## Summary: Fermi velocity and density of states near the Fermi level of crystals that contain bromine

Using VASP with r2SCAN+rVV10, I calculated the Fermi velocity and density of states near the Fermi level of 6 crystals that contain bromine, and these are the values. The crystal structures had been relaxed with PBEsol before these calculations. Unlike the other columns, the mean atomic mass follows directly from the formula.

| crystal | mean atomic mass (u) | mean Fermi velocity (×10⁵ m/s) | DOS within 0.2 eV of the Fermi level (states/eV per atom) |
|---|---|---|---|
| Tl2PBr (P4/mmm) | 129.9 | 7.0 | 0.4 |
| Fe2AsBr (P-6m2) | 66.6 | 2.0 | 1.2 |
| Ga2PBr (P4/mmm) | 62.6 | 8.5 | 0.3 |
| Ni2BrN (P3m1) | 52.8 | 2.4 | 0.9 |
| Sc2PBr (P4/mmm) | 50.2 | 2.8 | 1.1 |
| Al2PBr (P4/mmm) | 41.2 | 9.8 | 0.3 |

At the top of the range in Fermi velocity is Al2PBr with 9.8 ×10⁵ m/s, at the bottom Fe2AsBr with 2.0 ×10⁵ m/s. The Fermi velocity and the density of states near the Fermi level tend to run against each other: a higher Fermi velocity mostly comes with a lower density of states near the Fermi level. An exception to this tendency: Sc2PBr has a Fermi velocity of 2.8 ×10⁵ m/s, above the 2.4 ×10⁵ m/s of Ni2BrN, but its density of states near the Fermi level (1.1 states/eV per atom) is higher than that of Ni2BrN (0.9 states/eV per atom).